**Crystals that contain fluorine, with formation energy, density and volume per atom**

For each of 10 crystals that contain fluorine, formation energy, density and volume per atom are given. These were obtained with PET-MAD-S 1.6, run in UPET 0.3.1.

| crystal | formation energy (eV/atom) | density (g/cm³) | volume per atom (Å³) |
|---|---|---|---|
| Li4AgF5 (I4/mmm) | -2.6519 | 3.612 | 10.60 |
| AlH2F (P4/mmm) | -1.2376 | 1.953 | 10.20 |
| SrPbF4 (R-3m) | -3.4364 | 6.110 | 16.80 |
| NbSbF (R3m) | -1.1790 | 6.540 | 19.78 |
| CaZnF4 (P4/mmm) | -3.3377 | 4.246 | 11.83 |
| CsBrF6 (R-3) | -1.6435 | 3.816 | 17.77 |
| LuSbN2F2 (P-4m2) | -1.7345 | 7.891 | 12.72 |
| Y2PCl2F (Pmmm) | -2.3536 | 3.262 | 25.34 |
| PbF2 (fluorite) | -2.5957 | 7.816 | 17.36 |
| BaSnF6 (P2/m) | -3.0108 | 4.734 | 16.22 |

In this table, the volume per atom does not follow the density in any clear way. Relation used: density equals mean atomic mass divided by volume per atom. The factor 1.6605 converts u/Å³ to g/cm³. At 7.891 g/cm³, the density of LuSbN2F2 is the highest in the table. The lowest is that of AlH2F, at 1.953 g/cm³.